Crystals that contain strontium: calculated band gap, formation energy and volume per atom

We calculated the band gap, formation energy and volume per atom of 11 crystals that contain strontium using r2SCAN+rVV10 as implemented in the unnamed plane-wave code, and the results are collected in the following table. The mean atomic mass requires no calculation, as it is fixed by the chemical formula.

| crystal | structure | band gap (eV) | formation energy (eV/atom) | volume per atom (Å³) | mean atomic mass (u) |
|---|---|---|---|---|---|
| Sr2NbBiO6 | Pmm2 | 1.5 | −2.60 | 16.513 | 57.3 |
| SrGeCO | P3m1 | 0.0 | 0.12 | 18.855 | 47.1 |
| SrCd3O4 | Pm-3m | 0.2 | −1.70 | 13.850 | 61.1 |
| BaSrSi4 | C222_1 | 0.0 | −0.46 | 24.163 | 56.2 |
| SrCaZrSnO6 | F-43m | 4.7 | −3.02 | 13.510 | 43.4 |
| SrHfAl2O6 | R32 | 4.4 | −3.35 | 10.095 | 41.6 |
| SrNiO2 | Cmcm | 0.7 | −2.13 | 13.627 | 44.6 |
| SrCuSeO | Cmcm | 0.0 | −1.47 | 20.009 | 61.5 |
| Sr2CaCu2Sb2O8 | I4/mmm | 0.0 | −1.85 | 14.017 | 47.6 |
| SrBi2O6 | P-31m | 1.8 | −1.55 | 15.782 | 66.8 |
| BaSrNi2S6 | P-6m2 | 0.0 | −1.16 | 20.582 | 53.5 |

Across the table, the band gap generally runs opposite to the formation energy: where the formation energy is higher, the band gap is usually smaller. This trend does not hold for every pair, however. Of SrBi2O6 and SrNiO2, SrBi2O6 has the higher formation energy (−1.55 eV/atom against −2.13 eV/atom), yet its band gap (1.8 eV) is larger than that of SrNiO2 (0.7 eV).

Calculations of this kind do not show whether all of these crystals can be made, and some of them exist only on paper.